For each of 8 crystals of space group P-1 that contain oxygen, the table gives the lattice parameter a, formation energy, density and lattice parameter b as calculated with PBE in SIESTA.

```
crystal,a (Å),formation energy (eV/atom),density (g/cm³),b (Å)
Y2TaNbO8,5.00,-3.1862,6.00,5.823
La4ScIn3O12,5.77,-2.8835,6.56,5.995
Hf2SiSnO8,4.76,-2.6726,7.57,5.584
Ta2NbWO8,4.98,-2.4265,8.98,5.696
TaNb2WO8,4.98,-2.4076,7.95,5.717
ZrSiGeSnO8,4.69,-2.1319,5.56,5.464
CaGe2O5,5.51,-2.0801,4.61,5.648
Zn2AsHO5,5.65,-1.3451,4.47,5.850
```

On the whole, a larger lattice parameter b goes with a larger lattice parameter a. The tendency does not hold for TaNb2WO8 and CaGe2O5. Here the crystal with the larger lattice parameter b, TaNb2WO8 (5.717 Å against 5.648 Å), has the smaller lattice parameter a (4.98 Å against 5.51 Å). Of the crystals listed, La4ScIn3O12 has the largest lattice parameter a (5.77 Å) and ZrSiGeSnO8 the smallest lattice parameter a (4.69 Å).

These results say nothing about whether each crystal can be synthesised, and some of the structures exist only in theory.